Computed minimum direct gaps for crystals of two elements

For 8 crystals of two elements, the table gives the minimum direct gaps as calculated with revPBE in Elk 10.4.9. We use crystal structures that were previously relaxed with PBEsol. The mean atomic mass follows from the formula alone and is not a result of the calculations.

```
crystal    structure  mean atomic mass (u)  minimum direct gap (eV)
CsAu       CsCl type                 164.9                      1.4
Cs2Te       P6_3/mmc                 131.1                      2.0
Cs2Se       P6_3/mmc                 114.9                      2.3
Cs2S        P6_3/mmc                  99.3                      2.6
GaP             R-3m                  50.3                      1.3
CaF2        fluorite                  26.0                      8.0
BP       zinc blende                  20.9                      3.4
BeF2        fluorite                  15.7                      7.8
```

A larger minimum direct gap largely goes together with a lower mean atomic mass, though not for every pair of crystals. Compared with GaP, Cs2Te has a larger minimum direct gap (2.0 eV against 1.3 eV) but a higher mean atomic mass (131.1 u against 50.3 u), contrary to the trend. Moving one element down its group gives the series Cs2S 2.6 eV, Cs2Se 2.3 eV, Cs2Te 2.0 eV, and the minimum direct gap drops at each step.